## Effective electron mass and minimum optical phonon frequency calculated for crystals of four elements

Below are the calculated effective electron mass and minimum optical phonon frequency of 7 crystals of four elements. All values come from LDA calculations in GPAW 26.7.0.

| crystal | structure | electron mass (mₑ) | min. optical phonon at Γ (cm⁻¹) |
|---|---|---|---|
| ScTaSn2O6 | P4/mmm | 0.235 | -207 |
| Cs2RbBiF6 | Fm-3m | 0.971 | -97 |
| CsNaMgSe2 | P-4m2 | 0.224 | -57 |
| GaInSeS | R3m | 0.112 | 55 |
| AlGaBAs3 | P3m1 | 0.122 | 59 |
| Cs2InBiF6 | Fm-3m | 0.359 | -89 |
| MgZn2CdO4 | Pmm2 | 0.171 | 72 |

Among these crystals, the effective electron mass is largest for Cs2RbBiF6, at 0.971 mₑ, and smallest for GaInSeS, at 0.112 mₑ. The minimum optical phonon frequency and the effective electron mass tend to run in opposite directions: a higher minimum optical phonon frequency usually comes with a smaller effective electron mass. The tendency fails for MgZn2CdO4 and GaInSeS. Although MgZn2CdO4 has the higher minimum optical phonon frequency, 72 cm⁻¹ against 55 cm⁻¹, its effective electron mass of 0.171 mₑ is larger than the 0.112 mₑ of GaInSeS. Negative entries in the phonon table denote imaginary frequencies. Their presence indicates that the structure is not stable in this form.